Using Quantum ESPRESSO with RPBE, the density of states near the Fermi level and Fermi velocity were calculated for 8 crystals that contain nickel. The table below shows what came out. Before these calculations, the crystal structures had been relaxed with PBEsol.

| crystal | structure | DOS within 0.2 eV of the Fermi level (states/eV per atom) | mean Fermi velocity (×10⁵ m/s) |
|---|---|---|---|
| Ni2PdPt | Pmmm | 1.456 | 2.605 |
| NiCuRu | P3m1 | 1.140 | 3.082 |
| NiCu2Ir | P4mm | 1.049 | 2.757 |
| CoNiCu2 | P4mm | 0.693 | 3.471 |
| NiCuSn | P3m1 | 0.555 | 5.744 |
| GaNiCu | P3m1 | 0.550 | 4.845 |
| AlNiCu | P3m1 | 0.537 | 4.949 |
| MnAlCoNi | P4mm | 0.458 | 3.882 |

There is a tendency in the table: where the Fermi velocity is higher, the density of states near the Fermi level is usually lower. It is a tendency, not a strict law, so some crystals may not follow it. One exception is given by NiCuSn and MnAlCoNi, with values of Fermi velocity of 5.744 ×10⁵ m/s and 3.882 ×10⁵ m/s and values of density of states near the Fermi level of 0.555 states/eV per atom and 0.458 states/eV per atom. Here the crystal with the higher Fermi velocity, NiCuSn, has the higher density of states near the Fermi level. Among these crystals, the density of states near the Fermi level is highest for Ni2PdPt, where it reaches 1.456 states/eV per atom. It is lowest for MnAlCoNi, at 0.458 states/eV per atom.